We calculated the volume per atom, elastic constant C33, elastic constant C13 and minimum optical phonon frequency of 10 crystals that contain gallium with PET-OMAD-S, using UPET. The results are summarized in the table.

| crystal | structure | volume per atom (Å³) | C33 (GPa) | C13 (GPa) | min. optical phonon at Γ (cm⁻¹) |
|---|---|---|---|---|---|
| TiGa | P4/mmm | 15.108 | 185 | 87.46 | 192.91 |
| CaAl2Ga2 | P-3m1 | 21.769 | 58 | 35.24 | 106.80 |
| GaB2SbAs2 | I-4m2 | 17.830 | 165 | 63.84 | 88.85 |
| Ga5AsP4 | R3m | 20.599 | 152 | 37.20 | 48.41 |
| Ga4InAs2P3 | R3m | 22.178 | 138 | 36.19 | 40.42 |
| GaIn5As6 | P31m | 27.269 | 106 | 29.69 | 40.09 |
| Al2GaIn3As6 | P3m1 | 25.506 | 113 | 33.18 | 29.88 |
| GaIn4SbAs4 | R3m | 28.311 | 100 | 29.21 | 29.68 |
| Ga2InBiN2 | P3m1 | 18.002 | 122 | 30.78 | 22.87 |
| VGaS2 | R-3m | 16.980 | 107 | 16.29 | -38.81 |

In most cases, a crystal whose elastic constant C13 is higher also has a higher minimum optical phonon frequency. Compare Ga5AsP4 with CaAl2Ga2: the elastic constant C13 is 37.20 GPa for Ga5AsP4 and 35.24 GPa for CaAl2Ga2, so Ga5AsP4 has the higher elastic constant C13. Its minimum optical phonon frequency, however, is lower, 48.41 cm⁻¹ against 106.80 cm⁻¹. The elastic constant C13 is highest for TiGa and lowest for VGaS2, with values of 87.46 GPa and 16.29 GPa. In this table, a negative phonon frequency stands for an imaginary frequency. It means that the structure is not stable in this form.